Calculated density of states near the Fermi level, Fermi velocity and volume per atom for crystals of the CsCl type

This entry recorded the density of states near the Fermi level, Fermi velocity and volume per atom of 10 crystals of the CsCl type. All values were calculated at the PBE level with GPAW 26.7.0.

```
crystal  DOS within 0.2 eV of the Fermi level (states/eV per atom)  mean Fermi velocity (×10⁵ m/s)  volume per atom (Å³)
MnMo                                                         1.500                            3.31                  13.3
PtIr                                                         1.539                            3.58                  15.4
FeRu                                                         1.423                            3.60                  13.0
AgW                                                          1.276                            3.72                  16.6
PbTe                                                         0.603                            6.02                  31.6
BaHg                                                         0.735                            6.33                  37.7
AlAu                                                         0.382                           10.53                  16.7
PbBi                                                         0.620                           11.09                  31.9
MgTl                                                         0.406                           12.38                  25.0
SnSb                                                         0.598                           12.62                  27.2
```

The crystals with the larger volume per atom generally also had the higher Fermi velocity. Not every crystal followed this tendency. BaHg, with a volume per atom of 37.7 Å³, had a larger volume per atom than MgTl (25.0 Å³), yet its Fermi velocity of 6.33 ×10⁵ m/s was lower than the 12.38 ×10⁵ m/s of MgTl. Of the crystals listed, BaHg had the largest volume per atom, 37.7 Å³, and FeRu had the smallest volume per atom, 13.0 Å³. For AgW the volume per atom came to 16.6 Å³ and for AlAu to 16.7 Å³, almost the same, yet the Fermi velocity was 3.72 ×10⁵ m/s for AgW and 10.53 ×10⁵ m/s for AlAu.